The table below lists defect formation energy, maximum shift of a host atom and outward shift of the neighbours for 9 point defects in crystals that contain carbon, all calculated with PBEsol in the unnamed code.

\begin{tabular}{lrrrrr}
\hline
crystal & crystal structure & defect & defect formation energy (eV) & max. shift of a host atom (Å) & mean outward shift of neighbours (Å) \\
\hline
Si4SnC5 & R3m & Si vacancy (site 2 of 4), cell of 29 atoms & 7.7 & 0.300 & 0.251 \\
HfTaCN & Cm & Ta vacancy (site 2 of 3), cell of 23 atoms & 5.2 & 0.121 & 0.073 \\
ZrTa4C5 & C2/m & Ta vacancy (site 1 of 2), cell of 29 atoms & 5.2 & 0.120 & 0.073 \\
HfTi2CN2 & Imm2 & N vacancy (site 1 of 2), cell of 29 atoms & 2.8 & 0.101 & 0.076 \\
HfTa4C5 & R-3m & C vacancy (site 1 of 3), cell of 39 atoms & 1.2 & 0.066 & 0.052 \\
CrMoCN & P-6m2 & C-on-N antisite, cell of 32 atoms & 1.0 & 0.013 & 0.002 \\
Hf2Ta3C5 & R-3m & Ta-on-Hf antisite, cell of 30 atoms & 0.8 & 0.035 & -0.032 \\
TiNbCN & C2/m & Ti-on-Nb antisite, cell of 32 atoms & -1.0 & 0.037 & -0.033 \\
TiTaCN & R3m & N-on-C antisite, cell of 28 atoms & -1.3 & 0.022 & 0.016 \\
\hline
\end{tabular}

A higher defect formation energy goes, on the whole, with a larger outward shift of the neighbours. Compared with the N-on-C antisite in TiTaCN, the Ta-on-Hf antisite in Hf2Ta3C5 has a higher defect formation energy, 0.8 eV against -1.3 eV. Even so, its outward shift of the neighbours of -0.032 Å is smaller than that of the N-on-C antisite in TiTaCN, 0.016 Å. In this set the outward shift of the neighbours is largest for the Si vacancy in Si4SnC5 (0.251 Å) and smallest for the Ti-on-Nb antisite in TiNbCN (-0.033 Å).